Point defects in crystals that contain nitrogen: change in volume per atom and distance to the site's neighbours

The table lists 18 point defects in crystals that contain nitrogen. For each one it gives the change in volume per atom and distance to the site's neighbours. All values were calculated with PET-OMat-S+D3(BJ) in UPET.

```
crystal    crystal structure                      defect  change in volume (%)  mean distance to neighbours (Å)
CsCSN                   Pnma  Ga-doped, cell of 32 atoms                  2.05                             1.75
AlB2N3                  P3m1                    6.25% Si                  1.91                             1.75
Si3N4                  I-43d  Ge-doped, cell of 28 atoms                  1.48                             1.84
AlN                 wurtzite                       25% C                  4.34                             1.99
Li2MnN2                P-3m1                     12.5% C                  1.23                             2.00
ScAlGa2N4              P-42m                     6.25% C                  0.78                             2.01
NaYZnN2                 I4mm  Au-doped, cell of 25 atoms                  0.12                             2.02
GaN                 wurtzite  Hf-doped, cell of 36 atoms                  1.67                             2.04
Ga3AlN4                P-43m                    16.7% Sn                  5.04                             2.08
MgSiN2                Pna2_1  Cu-doped, cell of 32 atoms                 -0.30                             2.09
InN                 wurtzite                    12.5% Sn                  1.45                             2.12
Si3Ge3N8                  R3   S-doped, cell of 28 atoms                  4.16                             2.16
AlGaPN                  P3m1  Ge-doped, cell of 32 atoms                  1.19                             2.16
Sc4InN5               I4/mmm  Zn-doped, cell of 50 atoms                 -0.78                             2.27
AlIn2N3                 P3m1  Pb-doped, cell of 24 atoms                  4.83                             2.30
Sc3InN4                 P2/c  Hg-doped, cell of 32 atoms                  0.96                             2.41
SiGe5N8                   Pm  Se-doped, cell of 28 atoms                  3.12                             2.47
ZrNCl                   R-3m  Br-doped, cell of 24 atoms                  1.32                             3.03
```

Zn-doped Sc4InN5 has the smallest change in volume per atom of all entries. Ga3AlN4 with 16.7% Sn has the largest change in volume per atom. We find no clear link between change in volume per atom and distance to the site's neighbours in this data.